**Films with (110) faces that contain tellurium: mean nearest-neighbour distance and surface energy**

The table below lists the calculated mean nearest-neighbour distance and surface energy of 16 films with (110) faces that contain tellurium. All values were obtained with PET-MAD-S 1.6 in UPET 0.3.1.

\begin{tabular}{lrrrr}
\hline
crystal & crystal structure & film & mean nearest-neighbour distance (Å) & surface energy (J/m²) \\
\hline
GeSnTe2(110) & P4/mmm & 12.2 Å & 2.8432 & 0.119 \\
Sn4PbTe5(110) & I4/mmm & 12.9 Å & 2.9720 & 0.164 \\
Pb5Te4Se(110) & I4/mmm & 12.8 Å & 3.0055 & 0.171 \\
HgTe(110) & zinc blende & 11.5 Å & 2.8020 & 0.191 \\
Pb2TeSe(110) & P4mm & 9.5 Å & 2.9614 & 0.245 \\
ZnTe(110) & zinc blende & 19.3 Å & 2.6222 & 0.352 \\
HfGeTe4(110) & Cmc2\_1 & 3.8 Å & 2.6910 & 0.356 \\
SnTe(110) & rock salt & 11.3 Å & 3.0737 & 0.390 \\
PbTe(110) & rock salt & 11.4 Å & 3.1588 & 0.427 \\
PtReTe2S2(110) & Imm2 & 5.1 Å & 2.3992 & 0.438 \\
ReMoTe2S2(110) & Imm2 & 15.3 Å & 2.4754 & 0.565 \\
BaTe(110) & rock salt & 14.7 Å & 3.4275 & 0.582 \\
HfSiTe4(110) & Cmc2\_1 & 7.6 Å & 2.6684 & 0.614 \\
Ga2GeTe(110) & I-42d & 16.8 Å & 2.5031 & 0.614 \\
CaTe(110) & rock salt & 6.7 Å & 3.1336 & 0.750 \\
ReTe2(110) & Pa-3 & 9.2 Å & 2.6230 & 1.044 \\
\hline
\end{tabular}

The spread in surface energy is bounded by GeSnTe2(110), at 0.119 J/m², and ReTe2(110), at 1.044 J/m². The surface energy does not appear to follow the mean nearest-neighbour distance in any recognisable way here. Those 3 crystals that contain rhenium average 0.682 J/m² in surface energy, while the remaining ones average 0.383 J/m².